## Table: mean nearest-neighbour distance and formation energy for crystals of space group Pm

The table below lists the mean nearest-neighbour distance and formation energy of 14 crystals of space group Pm, which I calculated with AM05 in SIESTA. Unlike the other values, the mean atomic mass follows from the chemical formula and not from the calculations.

| crystal | mean nearest-neighbour distance (Å) | formation energy (eV/atom) | mean atomic mass (u) |
|---|---|---|---|
| SiGe10Sn4C | 2.429 | 0.2505 | 77.58 |
| AlGa2InSbP3 | 2.441 | -0.2428 | 61.99 |
| Al2Ga5InSb2P6 | 2.426 | -0.2593 | 59.17 |
| Co2Ni2Si3Ge | 2.274 | -0.5457 | 49.02 |
| Nb2W3C2N3 | 2.184 | -0.7789 | 80.34 |
| Mg3ZnTe2SeS | 2.555 | -0.8499 | 63.07 |
| Mg4Te2SeS | 2.595 | -1.0242 | 57.93 |
| Zn5Cd3O8 | 1.996 | -1.3283 | 49.51 |
| Na2PNO6 | 1.573 | -1.4764 | 18.70 |
| K2PNO6 | 1.646 | -1.5608 | 21.92 |
| Rb2PNO6 | 1.680 | -1.5705 | 31.19 |
| Cs2PNO6 | 1.718 | -1.6018 | 40.68 |
| ZnBe3SeO3 | 1.740 | -1.7431 | 27.42 |
| Mg2Zn5CdO8 | 1.983 | -1.7486 | 38.49 |

I find the largest mean nearest-neighbour distance for Mg4Te2SeS, at 2.595 Å, and the smallest for Na2PNO6, at 1.573 Å. On the whole, crystals with a higher mean atomic mass also have a larger mean nearest-neighbour distance, though the rule is not strict. Not every pair fits. For Nb2W3C2N3 and Mg4Te2SeS the mean atomic mass is 80.34 u and 57.93 u, the mean nearest-neighbour distance 2.184 Å and 2.595 Å, so Nb2W3C2N3 has the smaller mean nearest-neighbour distance in spite of its higher mean atomic mass.